**A table of surface energy and density of states near the Fermi level for films that contain vanadium**

The table gives calculated surface energy and density of states near the Fermi level for 9 films that contain vanadium. The calculations were done in FLEUR MaX-R8.1 at the PBE level.

```json
[
  {"crystal": "VO2(100)", "crystal structure": "P4_2/mnm", "film": "11.5 Å", "surface energy (J/m²)": 0.431, "DOS within 0.2 eV of the Fermi level (states/eV per atom)": 0.46},
  {"crystal": "TiVGe2(100)", "crystal structure": "Immm", "film": "7.1 Å", "surface energy (J/m²)": 1.711, "DOS within 0.2 eV of the Fermi level (states/eV per atom)": 1.07},
  {"crystal": "VAl(110)", "crystal structure": "P4/mmm", "film": "15.1 Å", "surface energy (J/m²)": 1.823, "DOS within 0.2 eV of the Fermi level (states/eV per atom)": 0.74},
  {"crystal": "VMoN2(10-10)", "crystal structure": "P-3m1", "film": "4.9 Å", "surface energy (J/m²)": 1.967, "DOS within 0.2 eV of the Fermi level (states/eV per atom)": 0.56},
  {"crystal": "VPt2(001)", "crystal structure": "Immm", "film": "12.6 Å", "surface energy (J/m²)": 2.213, "DOS within 0.2 eV of the Fermi level (states/eV per atom)": 1.17},
  {"crystal": "TiVSi4(110)", "crystal structure": "F222", "film": "6.1 Å", "surface energy (J/m²)": 2.335, "DOS within 0.2 eV of the Fermi level (states/eV per atom)": 0.86},
  {"crystal": "VN(11-20)", "crystal structure": "WC type", "film": "8.2 Å", "surface energy (J/m²)": 3.207, "DOS within 0.2 eV of the Fermi level (states/eV per atom)": 0.65},
  {"crystal": "VB2(11-20)", "crystal structure": "P6/mmm", "film": "4.5 Å", "surface energy (J/m²)": 3.315, "DOS within 0.2 eV of the Fermi level (states/eV per atom)": 0.51},
  {"crystal": "VB(001)", "crystal structure": "Cmcm", "film": "10.4 Å", "surface energy (J/m²)": 3.912, "DOS within 0.2 eV of the Fermi level (states/eV per atom)": 0.48}
]
```

Of all the crystals in the table, VB(001) has the highest surface energy (3.912 J/m²) and VO2(100) the lowest (0.431 J/m²). The surface energy and the density of states near the Fermi level do not seem to be connected in any clear way here.